### Table of mean nearest-neighbour distance, band gap, effective electron mass and effective hole mass for crystals that contain phosphorus

The data cover 11 crystals that contain phosphorus. For each one the table gives the mean nearest-neighbour distance, band gap, effective electron mass and effective hole mass. We calculated them with r2SCAN, using the unnamed plane-wave code.

| crystal | mean nearest-neighbour distance (Å) | band gap (eV) | electron mass (mₑ) | hole mass (mₑ) |
|---|---|---|---|---|
| GaIn2AsP2 (Cm) | 2.4884 | 0.8 | 0.07 | 0.144 |
| MgCdSn2P4 (I-4) | 2.5311 | 1.3 | 0.12 | 0.266 |
| Al2Ga2Sb3P (Cmm2) | 2.5152 | 0.5 | 0.15 | 0.167 |
| CuAu2PS4 (I-4) | 2.2180 | 0.6 | 0.14 | 0.712 |
| Ga4P3N (P-4m2) | 2.2330 | 0.9 | 0.14 | 0.231 |
| AlGaInAsP2 (Cm) | 2.4143 | 1.4 | 0.15 | 0.235 |
| In3AsP2 (I-4m2) | 2.5773 | 0.7 | 0.05 | 0.120 |
| Be3P2 (Ia-3) | 2.1760 | 1.2 | 0.30 | 0.267 |
| Cd2P2O7 (C2/m) | 1.6582 | 3.7 | 0.42 | 1.470 |
| Al2GaInSbP3 (P1) | 2.4183 | 1.1 | 0.17 | 0.256 |
| Ga2BP3 (Cmc2_1) | 2.1069 | 1.4 | 0.30 | 0.306 |

- As a rule of thumb, a larger effective electron mass comes with a smaller mean nearest-neighbour distance in this table. Some crystals do not follow it.
- The trend does not hold for Al2GaInSbP3 and CuAu2PS4. Effective electron mass: 0.17 mₑ for Al2GaInSbP3, 0.14 mₑ for CuAu2PS4. Mean nearest-neighbour distance: 2.4183 Å for Al2GaInSbP3, 2.2180 Å for CuAu2PS4. So Al2GaInSbP3 has the larger effective electron mass, but its mean nearest-neighbour distance is larger.
- Likewise, Al2Ga2Sb3P has a larger effective electron mass than Ga4P3N, 0.15 mₑ against 0.14 mₑ, but a larger mean nearest-neighbour distance, 2.5152 Å against 2.2330 Å.

Some of these crystals exist only on paper. The calculations do not show which ones can be made.